**Density and Young's modulus of crystals of space group C222**

Below, 7 crystals of space group C222 are listed together with their density and Young's modulus. All values were computed in UPET 0.3.1 with PET-OMat-S.

```json
[
  {"crystal": "Hf3VSi8", "density (g/cm³)": 7.3, "Young's modulus (GPa)": 234},
  {"crystal": "HfV2O6", "density (g/cm³)": 3.4, "Young's modulus (GPa)": 23},
  {"crystal": "TaW2Si6", "density (g/cm³)": 9.5, "Young's modulus (GPa)": 324},
  {"crystal": "Zr3TiSi4Ge4", "density (g/cm³)": 5.9, "Young's modulus (GPa)": 197},
  {"crystal": "Hf3NbSi8", "density (g/cm³)": 7.5, "Young's modulus (GPa)": 243},
  {"crystal": "Hf3TaSi8", "density (g/cm³)": 8.2, "Young's modulus (GPa)": 244},
  {"crystal": "ZnCoSn8", "density (g/cm³)": 7.3, "Young's modulus (GPa)": 49}
]
```

The highest Young's modulus in the table belongs to TaW2Si6 (324 GPa), the lowest Young's modulus to HfV2O6 (23 GPa). A higher Young's modulus is, for most entries, accompanied by a higher density. The trend does not hold for Zr3TiSi4Ge4 and ZnCoSn8. Although the Young's modulus of Zr3TiSi4Ge4, 197 GPa, is higher than that of ZnCoSn8, 49 GPa, the density of Zr3TiSi4Ge4 (5.9 g/cm³) is lower than that of ZnCoSn8 (7.3 g/cm³). The Young's modulus increases steadily along the series Hf3VSi8 234 GPa, Hf3NbSi8 243 GPa, Hf3TaSi8 244 GPa, which descends one group of the periodic table.